### Calculated volume per atom, density and Fermi velocity of crystals of space group Cmmm

Here I collect 11 crystals of space group Cmmm together with their volume per atom, density and Fermi velocity. All values come from my own r2SCAN calculations in GPAW.

| crystal | volume per atom (Å³) | density (g/cm³) | mean Fermi velocity (×10⁵ m/s) |
|---|---|---|---|
| AlAg | 16.79 | 6.7 | 10.945 |
| Cu2SnSb | 18.81 | 8.1 | 10.657 |
| WMo | 15.83 | 14.7 | 8.142 |
| ReW | 15.35 | 20.0 | 7.429 |
| NbRe | 16.12 | 14.4 | 7.374 |
| NbMo3 | 16.19 | 9.8 | 7.250 |
| GaMo3 | 15.50 | 9.6 | 5.586 |
| NbRe3 | 15.44 | 17.5 | 5.502 |
| Cu3Ir | 12.67 | 12.5 | 5.450 |
| TiNbGe2 | 16.38 | 7.3 | 4.384 |
| CuRh | 13.18 | 10.5 | 3.642 |

The density ranges from 6.7 g/cm³ for AlAg up to 20.0 g/cm³ for ReW. On the whole, crystals with a higher density have a smaller volume per atom, though the rule is not strict.

Not every pair fits. For WMo and CuRh the density is 14.7 g/cm³ and 10.5 g/cm³, the volume per atom 15.83 Å³ and 13.18 Å³, so WMo has the larger volume per atom in spite of its higher density. Although WMo has the larger volume per atom, it is denser than CuRh. The reason is that its atoms are heavier on average, 139.9 u against 83.2 u. The mean density is 17.3 g/cm³ for the 3 crystals that contain rhenium and 9.9 g/cm³ for all others.